For 12 crystals that contain chlorine I calculated band gap, mean nearest-neighbour distance, formation energy and density with r2SCAN. The runs were done in VASP, and the results are in the table.

```json
[
  {"crystal": "Ga4Cl7", "structure": "R-3m", "band gap (eV)": 3.38, "mean nearest-neighbour distance (Å)": 2.4120, "formation energy (eV/atom)": -1.065, "density (g/cm³)": 2.944},
  {"crystal": "CdCl2", "structure": "Pnnm", "band gap (eV)": 3.32, "mean nearest-neighbour distance (Å)": 2.6208, "formation energy (eV/atom)": -1.326, "density (g/cm³)": 4.069},
  {"crystal": "K2CuPbCl6", "structure": "Fm-3m", "band gap (eV)": 0.00, "mean nearest-neighbour distance (Å)": 2.6995, "formation energy (eV/atom)": -1.473, "density (g/cm³)": 3.390},
  {"crystal": "RbKInAgCl6", "structure": "F-43m", "band gap (eV)": 1.52, "mean nearest-neighbour distance (Å)": 2.7668, "formation energy (eV/atom)": -1.600, "density (g/cm³)": 3.321},
  {"crystal": "Cs2CdPbBrCl5", "structure": "Pmmm", "band gap (eV)": 1.66, "mean nearest-neighbour distance (Å)": 2.9188, "formation energy (eV/atom)": -1.727, "density (g/cm³)": 4.165},
  {"crystal": "K3NaFeCl6", "structure": "R-3m", "band gap (eV)": 0.86, "mean nearest-neighbour distance (Å)": 2.6813, "formation energy (eV/atom)": -1.855, "density (g/cm³)": 2.146},
  {"crystal": "Li6VBr2Cl6", "structure": "Fm-3m", "band gap (eV)": 2.59, "mean nearest-neighbour distance (Å)": 2.5546, "formation energy (eV/atom)": -1.933, "density (g/cm³)": 2.728},
  {"crystal": "K2PbClF6", "structure": "Fm-3m", "band gap (eV)": 0.00, "mean nearest-neighbour distance (Å)": 2.3937, "formation energy (eV/atom)": -2.056, "density (g/cm³)": 3.387},
  {"crystal": "Sr2IBr2Cl", "structure": "P3m1", "band gap (eV)": 3.57, "mean nearest-neighbour distance (Å)": 2.9845, "formation energy (eV/atom)": -2.279, "density (g/cm³)": 2.938},
  {"crystal": "TaClO2", "structure": "P4/mmm", "band gap (eV)": 1.60, "mean nearest-neighbour distance (Å)": 2.0687, "formation energy (eV/atom)": -2.471, "density (g/cm³)": 5.570},
  {"crystal": "La2Br3Cl3", "structure": "P-3", "band gap (eV)": 3.94, "mean nearest-neighbour distance (Å)": 2.9846, "formation energy (eV/atom)": -2.611, "density (g/cm³)": 4.420},
  {"crystal": "LuYCl3F3", "structure": "Fmm2", "band gap (eV)": 5.00, "mean nearest-neighbour distance (Å)": 2.3057, "formation energy (eV/atom)": -3.439, "density (g/cm³)": 3.339}
]
```

Sorted by formation energy, the density values are scattered without a clear pattern. The highest density in the table belongs to TaClO2 (5.570 g/cm³), the lowest to K3NaFeCl6 (2.146 g/cm³).